**Calculated minimum direct gaps of crystals of space group P3m1**

The following table summarizes the minimum direct gaps of 12 crystals of space group P3m1, as calculated with Quantum ESPRESSO 7.5 at the HSE06 level. The structures used here were obtained from a preceding relaxation with PBE. The values of the mean atomic mass follow from the formula of each crystal and are not computed quantities.

| crystal | minimum direct gap (eV) | mean atomic mass (u) |
|---|---|---|
| LaYO3 | 6.0 | 55 |
| LuYO3 | 5.8 | 62 |
| LaScO3 | 5.2 | 46 |
| YAlO3 | 4.5 | 33 |
| ScAlN2 | 4.5 | 25 |
| ZnBeS2 | 4.2 | 35 |
| SiC | 4.0 | 20 |
| LaYS3 | 3.1 | 65 |
| CaZnCdS3 | 2.4 | 52 |
| TiSi3C4 | 2.2 | 23 |
| B2PN | 1.8 | 17 |
| CdHg2S3 | 0.6 | 102 |

Among the crystals considered, LaYO3 has the largest minimum direct gap, at 6.0 eV, while the smallest minimum direct gap, 0.6 eV, is obtained for CdHg2S3. Within this set, the minimum direct gap and the mean atomic mass appear to be unrelated. The mean minimum direct gap amounts to 5.4 eV for the 4 crystals that contain oxygen and to 2.9 eV for the others.